### Calculated density, volume per atom and formation energy of crystals of space group P3m1

For each of 11 crystals of space group P3m1, the table shows the density, volume per atom and formation energy. These are calculated values (PBEsol, SIESTA).

| crystal | density (g/cm³) | volume per atom (Å³) | formation energy (eV/atom) |
|---|---|---|---|
| Mg3Te2Se | 3.627 | 31.06 | -0.9358 |
| Al3GaSb2As2 | 4.291 | 26.32 | -0.2138 |
| GaIn2P3 | 4.512 | 24.06 | -0.2348 |
| Ba3Te2Se | 5.198 | 39.73 | -1.9459 |
| CdPbS2 | 5.382 | 29.60 | -0.4663 |
| ZnPbS2 | 5.395 | 25.91 | -0.5176 |
| BeCdTeSe | 5.410 | 25.17 | -0.2387 |
| AgSbSO | 5.683 | 20.29 | -0.3906 |
| HgPbS2 | 6.538 | 29.96 | -0.3174 |
| NiAuPdSb | 10.859 | 18.50 | 0.2096 |
| InNi2Au2Pd2Ge | 12.375 | 15.29 | 0.0908 |

The volume per atom is largest for Ba3Te2Se (39.73 Å³) and smallest for InNi2Au2Pd2Ge (15.29 Å³). Crystals with a larger volume per atom tend to have a lower formation energy. Al3GaSb2As2 and AgSbSO run the other way. The volume per atom of Al3GaSb2As2, at 26.32 Å³, is larger than the 20.29 Å³ of AgSbSO, yet the formation energy of Al3GaSb2As2 is higher, at -0.2138 eV/atom against -0.3906 eV/atom. Going down the group, the volume per atom rises at each step: ZnPbS2 25.91 Å³, CdPbS2 29.60 Å³, HgPbS2 29.96 Å³. Averaged over the 3 crystals that contain selenium, the volume per atom is 31.99 Å³. For the others it is 23.74 Å³.